## Calculated surface energy, band gap, ionisation energy and electron affinity for films that contain indium

For 12 films that contain indium, the surface energy, band gap, ionisation energy and electron affinity were calculated with r2SCAN, using the unnamed plane-wave code, and the results are collected in the following table.

\begin{tabular}{lrrrrrr}
\hline
crystal & crystal structure & film & surface energy (J/m²) & band gap (eV) & ionisation energy (eV) & electron affinity (eV) \\
\hline
Sc4AlInN6(010) & C2/m & 14.0 Å & 2.804 & 0.9 & 3.5 & 2.6 \\
GaInO3(0001) & R-3 & 9.4 Å & 1.317 & 2.5 & 6.4 & 4.0 \\
Al2In2PN3(010) & Cm & 8.8 Å & 1.020 & 1.2 & 5.5 & 4.3 \\
GaInF6(11-20) & R-3 & 5.2 Å & 0.834 & 4.7 & 10.2 & 5.6 \\
AlGaIn2P4(010) & Cm & 8.0 Å & 0.801 & 1.7 & 5.6 & 4.0 \\
AlInP2(11-20) & R3m & 8.0 Å & 0.792 & 1.7 & 5.7 & 4.0 \\
Al3In3SbAs3P2(10-10) & P31m & 6.2 Å & 0.668 & 1.2 & 5.5 & 4.3 \\
InB3Sb2P2(11-20) & R3m & 3.7 Å & 0.523 & 1.2 & 5.2 & 4.0 \\
In2GeTe(110) & I-42d & 6.8 Å & 0.476 & 0.6 & 4.9 & 4.2 \\
Al3InBAs5(11-20) & R3m & 3.9 Å & 0.464 & 1.8 & 5.5 & 3.7 \\
InHgPSe(11-20) & R3m & 10.5 Å & 0.434 & 1.1 & 5.5 & 4.5 \\
GaInSb2(11-20) & P3m1 & 4.5 Å & 0.361 & 1.6 & 5.3 & 3.7 \\
\hline
\end{tabular}

The band gap is largest for GaInF6(11-20), at 4.7 eV, and smallest for In2GeTe(110), at 0.6 eV. In general, a higher ionisation energy goes together with a larger band gap. InHgPSe(11-20) and GaInSb2(11-20) form an exception: with ionisation energy values of 5.5 eV and 5.3 eV, the band gap of InHgPSe(11-20) (1.1 eV) is smaller than that of GaInSb2(11-20) (1.6 eV). Separating the 4 crystals that contain gallium from the others gives mean band gaps of 2.6 eV and 1.2 eV, respectively.